Using SIESTA with LDA, we computed the density and volume per atom of 10 crystals of three elements, and the table reports the results. The mean atomic mass is given for reference and follows from the formula, not from the calculations.

<table>
<tr><th>crystal</th><th>mean atomic mass (u)</th><th>density (g/cm³)</th><th>volume per atom (Å³)</th></tr>
<tr><td>TiVC2 (R-3m)</td><td>30.71</td><td>5.6</td><td>9.141</td></tr>
<tr><td>MgZn2O3 (P3m1)</td><td>33.84</td><td>4.9</td><td>11.539</td></tr>
<tr><td>TiAlNi2 (Heusler)</td><td>48.06</td><td>6.7</td><td>11.974</td></tr>
<tr><td>CoNiW2 (Pmmm)</td><td>121.33</td><td>16.0</td><td>12.575</td></tr>
<tr><td>Ag2BrF (P4/mmm)</td><td>78.66</td><td>7.2</td><td>18.194</td></tr>
<tr><td>BiClO (Pnma)</td><td>86.81</td><td>7.9</td><td>18.326</td></tr>
<tr><td>W4Te3Se5 (P3m1)</td><td>126.08</td><td>9.9</td><td>21.167</td></tr>
<tr><td>Zr2SeS3 (Cm)</td><td>59.60</td><td>4.6</td><td>21.572</td></tr>
<tr><td>ZnIn2S4 (R3m)</td><td>60.47</td><td>4.5</td><td>22.074</td></tr>
<tr><td>Bi2SbTe3 (P-3m1)</td><td>153.75</td><td>8.1</td><td>31.480</td></tr>
</table>

The largest volume per atom in the table belongs to Bi2SbTe3 (31.480 Å³), and the smallest to TiVC2 (9.141 Å³). In general, the mean atomic mass is higher where the volume per atom is larger, with some exceptions.

Compared with CoNiW2, Zr2SeS3 has a larger volume per atom (21.572 Å³ versus 12.575 Å³) but a mean atomic mass that is lower (59.60 u versus 121.33 u), contrary to the general tendency. The tendency likewise fails for ZnIn2S4 and BiClO. At 22.074 Å³, the volume per atom of ZnIn2S4 is larger than the 18.326 Å³ of BiClO, while its mean atomic mass, at 60.47 u, is lower than that of BiClO (86.81 u). With almost equal volumes per atom (21.167 Å³ for W4Te3Se5, 21.572 Å³ for Zr2SeS3), the two crystals still differ distinctly in mean atomic mass: 126.08 u against 59.60 u.